The table below lists the maximum zone-centre phonon frequency without LO shift and minimum optical phonon frequency of 11 crystals of space group I4/mmm, as calculated with MACE-MPA-0 in MACE 0.3.16. The column giving the mean atomic mass follows from the formula and therefore carries no computational uncertainty.

| crystal | max. phonon at Γ, no LO shift (cm⁻¹) | min. optical phonon at Γ (cm⁻¹) | mean atomic mass (u) |
|---|---|---|---|
| MoC2 | 1079.98 | -131 | 39.99 |
| SrFeSnBi | 188.02 | -50 | 117.79 |
| TaCo2W2 | 173.45 | 79 | 133.30 |
| Ti2Cu | 283.86 | 165 | 53.09 |
| HfTa2O6 | 566.46 | 41 | 70.71 |
| TiAl2Ni | 332.82 | 151 | 40.13 |
| Fe2Ni3Pt2 | 250.76 | 58 | 96.85 |
| YC2 | 1647.23 | 283 | 37.64 |
| SrGe4 | 167.80 | 53 | 75.63 |
| Li2Nb2PbO7 | 762.27 | -143 | 43.24 |
| Mo4N3 | 535.24 | -74 | 60.83 |

For this set of crystals, knowing the maximum zone-centre phonon frequency without LO shift gives little indication of the minimum optical phonon frequency. Of all entries, the minimum optical phonon frequency is highest for YC2 and lowest for Li2Nb2PbO7, the values being 283 cm⁻¹ and -143 cm⁻¹ respectively. The phonon frequencies are listed in the table. By convention, an imaginary frequency is given as a negative number, and any such frequency shows that the structure is unstable in this form.